**Calculated band gaps of crystals that contain silicon**

Consider the following 14 crystals that contain silicon. Their band gaps were calculated using the unnamed plane-wave code at the HSE03 level, and the results are given in the table. The crystal structures had been relaxed beforehand with PBEsol. The mean atomic mass is simply worked out from the formula, and so stands apart from the calculated values.

| crystal | band gap (eV) | mean atomic mass (u) |
|---|---|---|
| Si3Ge (P-4m2) | 0.757 | 39 |
| TiSi2O6 (C222) | 5.768 | 22 |
| ZrSiC2 (P6_3mc) | 1.138 | 36 |
| SiGeO4 (Cmmm) | 4.841 | 27 |
| ZrSiO4 (Cmmm) | 2.811 | 31 |
| Cd4SiGeO8 (I-4) | 2.756 | 48 |
| Al2SiGeO7 (Cm) | 5.340 | 24 |
| MnSiN2 (Pna2_1) | 3.710 | 28 |
| SiGe (zinc blende) | 0.960 | 50 |
| Lu2Si2O7 (C2/m) | 6.277 | 47 |
| Si3Ge5Sn2 (C2) | 0.859 | 68 |
| Si2SnO6 (C222) | 4.870 | 30 |
| SiSn3O8 (C2/m) | 2.902 | 43 |
| MoSiSn (P3_212) | 0.524 | 81 |

The mean atomic mass and the band gap broadly move in opposite directions: the crystals with a higher mean atomic mass are, for the most part, those with a smaller band gap. Compare Lu2Si2O7 with MnSiN2: Lu2Si2O7 has the higher mean atomic mass, 47 u as against 28 u, and yet its band gap (6.277 eV) is larger than that of MnSiN2 (3.710 eV). Likewise, Cd4SiGeO8 has a higher mean atomic mass than Si3Ge (48 u and 39 u respectively), while its band gap is larger (2.756 eV and 0.757 eV). Of the crystals listed, 8 contain oxygen. Their mean band gap is 4.446 eV, against 1.325 eV for the others. No crystal in the table exceeds the band gap of Lu2Si2O7, which is 6.277 eV, and none falls below that of MoSiSn, which is 0.524 eV.